**Poisson's ratio, longitudinal speed of sound and transverse speed of sound calculated for crystals of four elements**

Calculations with PBEsol in the unnamed code give the Poisson's ratio, longitudinal speed of sound and transverse speed of sound of the 13 crystals of four elements listed in the table below. Unlike the other columns, the mean atomic mass is not calculated but follows from the formula alone.

<table>
<tr><th>crystal</th><th>structure</th><th>mean atomic mass (u)</th><th>Poisson's ratio</th><th>longitudinal speed of sound (km/s)</th><th>transverse speed of sound (km/s)</th></tr>
<tr><td>Li2NbVO6</td><td>R-3</td><td>25</td><td>0.2181</td><td>8.161</td><td>4.9</td></tr>
<tr><td>ScAl3Ga2N6</td><td>Cm</td><td>29</td><td>0.2982</td><td>8.382</td><td>4.5</td></tr>
<tr><td>Al3GaInN5</td><td>R3m</td><td>34</td><td>0.2790</td><td>7.975</td><td>4.4</td></tr>
<tr><td>Ti2CoNi2Si4</td><td>P3m1</td><td>43</td><td>0.3172</td><td>7.205</td><td>3.7</td></tr>
<tr><td>Al2In4PN5</td><td>P3m1</td><td>51</td><td>0.3196</td><td>5.952</td><td>3.1</td></tr>
<tr><td>Al2In4AsP5</td><td>Pmm2</td><td>62</td><td>0.2887</td><td>5.241</td><td>2.9</td></tr>
<tr><td>ZrTaNbRu3</td><td>P4mm</td><td>111</td><td>0.3563</td><td>5.255</td><td>2.5</td></tr>
<tr><td>MnAlFeAu</td><td>F-43m</td><td>84</td><td>0.3521</td><td>4.937</td><td>2.4</td></tr>
<tr><td>TaRhWMo</td><td>F-43m</td><td>141</td><td>0.3630</td><td>5.053</td><td>2.3</td></tr>
<tr><td>AlInBSb3</td><td>Imm2</td><td>86</td><td>0.2951</td><td>4.238</td><td>2.3</td></tr>
<tr><td>SrCuPdGe2</td><td>I-4m2</td><td>81</td><td>0.3180</td><td>4.340</td><td>2.2</td></tr>
<tr><td>Zn2Cd2TeS3</td><td>P3m1</td><td>72</td><td>0.3480</td><td>4.098</td><td>2.0</td></tr>
<tr><td>Mg2Cd2Te3S</td><td>Cm</td><td>86</td><td>0.3513</td><td>3.610</td><td>1.7</td></tr>
</table>

The transverse speed of sound spans a range from 1.7 km/s for Mg2Cd2Te3S up to 4.9 km/s for Li2NbVO6. Crystals with a higher transverse speed of sound tend to have a higher longitudinal speed of sound as well, though the rule is not without exceptions. Compare Li2NbVO6 with ScAl3Ga2N6. The transverse speed of sound is 4.9 km/s for Li2NbVO6 and 4.5 km/s for ScAl3Ga2N6, so that of Li2NbVO6 is higher. Even so, the longitudinal speed of sound of Li2NbVO6, 8.161 km/s, is lower than that of ScAl3Ga2N6, 8.382 km/s. Among the 3 crystals that contain nitrogen, the mean transverse speed of sound is 4.0 km/s. The remaining crystals have a mean of 2.7 km/s.